This table holds calculated band gap and bulk modulus of 10 crystals of space group Amm2 that contain antimony. Method: PBEsol, program: the unnamed code. With PBEsol, band gaps usually come out smaller than measured.

| crystal | band gap (eV) | bulk modulus (GPa) |
|---|---|---|
| GaIn3SbAs3 | 0.000 | 52.6 |
| GaIn3Sb4 | 0.000 | 44.3 |
| Al2In2SbP3 | 0.548 | 66.7 |
| Al2In2Sb3As | 0.000 | 50.7 |
| AlIn3Sb3As | 0.000 | 47.2 |
| Al2Ga2SbAs3 | 0.308 | 64.8 |
| Al2In2SbAs3 | 0.000 | 58.2 |
| Al4SbAs3 | 0.713 | 66.2 |
| Al2Ga2SbP3 | 0.164 | 73.8 |
| Al4Sb3As | 0.450 | 57.1 |

The bulk modulus barely separates Al2In2SbAs3 from Al4Sb3As (58.2 GPa, 57.1 GPa). The band gap does: 0.000 eV for Al2In2SbAs3, 0.450 eV for Al4Sb3As. The bulk modulus and the band gap tend to rise together: a higher bulk modulus mostly comes with a larger band gap. An exception: Al2Ga2SbP3 has a higher bulk modulus than Al4SbAs3 (73.8 GPa against 66.2 GPa), while its band gap is smaller (0.164 eV against 0.713 eV).